Volume per atom and shear modulus across crystals that contain aluminium

Each row is one of 17 crystals that contain aluminium. The columns give volume per atom and shear modulus. Every value was calculated with SevenNet-l3i5, using SevenNet 0.13.0.

| crystal | volume per atom (Å³) | shear modulus (GPa) |
|---|---|---|
| AlGa3O6 (R3) | 9.72 | 94.45 |
| TiAlGa2O6 (R3) | 9.96 | 79.98 |
| Zn2Al2GaInO8 (C2/m) | 10.88 | 77.47 |
| AlGa3In2N6 (P31m) | 12.85 | 76.05 |
| Al2RhRu (P2/m) | 13.48 | 73.58 |
| Ti3NbAl2C2 (P-3m1) | 14.19 | 70.64 |
| AlCoNiCu (I-4m2) | 11.57 | 63.53 |
| AlGaCu2O4 (C2/m) | 10.77 | 62.33 |
| Zn2Al2O5 (P6_3/mmc) | 10.57 | 58.88 |
| Sc3AlN4 (Pm) | 12.76 | 58.12 |
| Al4NiRh2Ir (Pmm2) | 13.42 | 44.21 |
| MnAlGaFeF10 (Cm) | 13.01 | 37.94 |
| Al5Co2Cu3 (P4/mmm) | 12.80 | 36.40 |
| AlInSe3 (P6_3/mmc) | 25.07 | 18.12 |
| AlAgAu (R3m) | 17.29 | 17.96 |
| Al10Ga2C3 (C2) | 19.46 | 16.50 |
| Al3GaTeSeS2 (P1) | 26.77 | 14.71 |

The volume per atom spans from 9.72 Å³ for AlGa3O6 to 26.77 Å³ for Al3GaTeSeS2. The trend is negative. A larger volume per atom usually comes with a lower shear modulus.

Compare AlGa3In2N6 with Zn2Al2O5. The volume per atom of AlGa3In2N6 is larger, at 12.85 Å³ against 10.57 Å³. The shear modulus of AlGa3In2N6 is higher, at 76.05 GPa against 58.88 GPa. This breaks the trend. Split the table by whether the crystals contain oxygen. The 5 that do average 10.38 Å³ in volume per atom. The rest average 16.06 Å³. AlGa3In2N6 and Al5Co2Cu3 have nearly the same volume per atom: 12.85 Å³ and 12.80 Å³. Their shear moduli differ clearly: 76.05 GPa and 36.40 GPa.